Using VASP with evGW0@PBEsol, we computed the minimum direct gaps of 8 crystals of four elements. The table gives the values. We did not relax the structures again. They had been relaxed earlier with r2SCAN. The mean atomic mass was not a result of the calculations. It follows from the formula.

| crystal | minimum direct gap (eV) | mean atomic mass (u) |
|---|---|---|
| Ba2HfTiO6 (P4/mmm) | 4.293 | 59.70 |
| Sr2ZrTiO6 (P4/mmm) | 4.500 | 41.03 |
| CuBC4N4 (P-43m) | 5.911 | 17.84 |
| Cs2BiSbO4 (C2) | 3.868 | 82.57 |
| Sc2GaInN4 (Cm) | 2.473 | 41.31 |
| K2BiSbO4 (C2) | 3.128 | 59.12 |
| Ga2InAs2P (Imm2) | 1.292 | 72.51 |
| Ca2ZrTiO6 (P4/mmm) | 4.490 | 31.52 |

There was a general trend in the table for the minimum direct gap to be smaller when the mean atomic mass was higher. An exception to this was found in Ba2HfTiO6 compared with Sc2GaInN4: 59.70 u against 41.31 u for the mean atomic mass, which is higher for Ba2HfTiO6, but 4.293 eV against 2.473 eV for the minimum direct gap, which is larger for Ba2HfTiO6.